**Maximum atomic spin moment and gap between filled and empty levels across point defects in crystals that contain oxygen**

This table holds calculated values of maximum atomic spin moment and gap between filled and empty levels for 7 point defects in crystals that contain oxygen. The calculations used PBEsol and were run in SIESTA. Structures used here come from earlier relaxations with PBE.

| crystal | crystal structure | defect | max. spin moment of an atom (μB) | gap between filled and empty levels (eV) |
|---|---|---|---|---|
| ZrO2 | P2_1/c | N-doped, cell of 24 atoms | 0.62 | 0.329 |
| ZrSiO4 | I4_1/a | Ta-doped, cell of 24 atoms | 0.72 | 0.557 |
| CsAlO2 | Fd-3m | Al vacancy, cell of 31 atoms | 0.66 | 0.034 |
| AlIn3O6 | R3 | In vacancy (site 2 of 3), cell of 39 atoms | 0.49 | 0.000 |
| LuTaO4 | C2/c | Ta vacancy, cell of 23 atoms | 1.07 | 0.093 |
| MgHfSi2O7 | C2 | Ga-doped, cell of 33 atoms | 0.14 | 0.000 |
| YNbSi2O8 | I-4 | B-doped, cell of 24 atoms | 0.22 | 0.000 |

Crystals with a larger gap between filled and empty levels mostly have a larger maximum atomic spin moment as well. N-doped ZrO2 and the Al vacancy in CsAlO2 go against this tendency. N-doped ZrO2 has the larger gap between filled and empty levels (0.329 eV against 0.034 eV), yet its maximum atomic spin moment, 0.62 μB, is smaller than that of the Al vacancy in CsAlO2, 0.66 μB.